The calculated band gap, density and lattice parameter a of a set of crystals of space group R32 that contain aluminium

The table below lists the band gap, density and lattice parameter a of 9 crystals of space group R32 that contain aluminium, all calculated with PBE in SIESTA.

| crystal | band gap (eV) | density (g/cm³) | a (Å) |
|---|---|---|---|
| Ti3Al2W3 | 0.00 | 9.687 | 7.17 |
| LaScAl2O6 | 3.69 | 5.249 | 5.30 |
| LaAl2BiO6 | 2.60 | 7.387 | 5.42 |
| AlMo2N3 | 0.00 | 7.396 | 4.97 |
| AlAu5 | 0.00 | 15.844 | 5.05 |
| SrHfAl2O6 | 3.65 | 6.555 | 5.31 |
| Ti3Ta3Al2 | 0.00 | 8.942 | 7.29 |
| LaLuAl2O6 | 4.80 | 7.173 | 5.35 |
| YAlO3 | 4.02 | 4.649 | 5.40 |

The density spans the range from 4.649 g/cm³ for YAlO3 to 15.844 g/cm³ for AlAu5. A higher density tends to go with a smaller band gap in this table. The trend is not without exceptions. The density of LaLuAl2O6 is higher than that of LaScAl2O6, 7.173 g/cm³ compared with 5.249 g/cm³, but the band gap of LaLuAl2O6 is larger: 4.80 eV against 3.69 eV.